Using LAMMPS at the EAM level, we computed the change in volume per atom and distance to the site's neighbours of 11 lead-doped crystals. The table collects these results.

| crystal | crystal structure | defect | change in volume (%) | mean distance to neighbours (Å) |
|---|---|---|---|---|
| FeNi3 | Cu3Au type | Pb-doped, cell of 32 atoms | 5.793 | 2.707 |
| Al2Pt | antifluorite | Pb-doped, cell of 24 atoms | 5.135 | 2.789 |
| Fe3Pt | Cu3Au type | Pb-doped, cell of 32 atoms | 4.649 | 2.734 |
| FeCo | CsCl type | Pb-doped, cell of 32 atoms | 4.212 | 2.649 |
| Al3Pt5 | Pbam | Pb-doped, cell of 32 atoms | 3.050 | 2.926 |
| Pt | fcc | Pb-doped, cell of 27 atoms | 2.997 | 2.893 |
| Al3Ag | C2/m | Pb-doped, cell of 36 atoms | 2.893 | 2.999 |
| Al | P6_3/mmc | Pb-doped, +2% biaxial strain in the (0001) plane, cell of 36 atoms | 2.329 | 3.035 |
| WMo2 | C2/m | Pb-doped, cell of 36 atoms | 2.211 | 2.845 |
| Ag | P6_3/mmc | Pb-doped, cell of 36 atoms | 1.964 | 2.979 |
| Mg | hcp | Pb-doped, cell of 36 atoms | 0.461 | 3.222 |

The distance to the site's neighbours is largest for Pb-doped Mg, at 3.222 Å, and smallest for Pb-doped FeCo, at 2.649 Å. Compare the change in volume per atom with the distance to the site's neighbours: where the first is larger, the second is usually smaller.

Pb-doped Al2Pt and Pb-doped FeCo go against this. The change in volume per atom is larger for Pb-doped Al2Pt (5.135 %) than for Pb-doped FeCo (4.212 %), whereas the distance to the site's neighbours of Pb-doped Al2Pt, 2.789 Å, is larger than that of Pb-doped FeCo, 2.649 Å. Compare also Pb-doped Al3Pt5 with Pb-doped WMo2. With 3.050 % against 2.211 %, Pb-doped Al3Pt5 has the larger change in volume per atom, while its distance to the site's neighbours is larger: 2.926 Å for Pb-doped Al3Pt5 and 2.845 Å for Pb-doped WMo2. Averaged over the 3 crystals that contain iron, the distance to the site's neighbours is 2.697 Å. For the remaining crystals the average is 2.961 Å.